### Crystals of space group Cm: calculated mean nearest-neighbour distance and density

This memo covers 14 crystals of space group Cm. Their mean nearest-neighbour distance and density come from PBEsol calculations run in the unnamed plane-wave code and are given in the table that follows. The mean atomic mass in the table is not a calculated result. It follows directly from the formula.

| crystal | mean nearest-neighbour distance (Å) | density (g/cm³) | mean atomic mass (u) |
|---|---|---|---|
| GaInN2 | 1.9995 | 6.623 | 53.1 |
| AlGaIn2AsP3 | 2.4173 | 4.400 | 61.8 |
| ZnCd3Te2SeS | 2.5212 | 5.598 | 96.1 |
| AlGa2In3N6 | 1.9674 | 6.225 | 49.6 |
| Ga2In4As3P3 | 2.4685 | 5.106 | 76.4 |
| AlBSbAs | 2.2497 | 4.730 | 58.6 |
| Al2GaBSb2As2 | 2.3284 | 4.787 | 66.0 |
| La5YO9 | 2.3514 | 6.612 | 61.8 |
| InCdAgSe3 | 2.5889 | 5.732 | 95.3 |
| Zr3HfTi2N6 | 2.1802 | 7.986 | 52.7 |
| Sr5Mo5Si6 | 2.6045 | 4.867 | 67.9 |
| Hf2Ti3TaN6 | 2.1319 | 10.331 | 63.8 |
| AlGa3AsN3 | 2.0074 | 5.419 | 44.1 |
| Zn5Se2S3 | 2.3415 | 4.728 | 58.1 |

The largest mean nearest-neighbour distance in the table belongs to Sr5Mo5Si6, and the smallest mean nearest-neighbour distance belongs to AlGa2In3N6. In most rows, a larger mean nearest-neighbour distance is paired with a higher mean atomic mass. Treat this as a tendency, not a rule. When Zn5Se2S3 and Hf2Ti3TaN6 are compared, the tendency is reversed: Zn5Se2S3 has the larger mean nearest-neighbour distance, 2.3415 Å against 2.1319 Å, yet its mean atomic mass is lower, 58.1 u against 63.8 u. AlGaIn2AsP3 and Al2GaBSb2As2 form a further exception. AlGaIn2AsP3 has 2.4173 Å for its mean nearest-neighbour distance and Al2GaBSb2As2 has 2.3284 Å, so the mean nearest-neighbour distance of AlGaIn2AsP3 is larger. Even so, AlGaIn2AsP3 has a mean atomic mass of 61.8 u, which is lower than the 66.0 u of Al2GaBSb2As2. InCdAgSe3 and Sr5Mo5Si6 have nearly the same mean nearest-neighbour distance (2.5889 Å and 2.6045 Å), but clearly different mean atomic mass: 95.3 u against 67.9 u.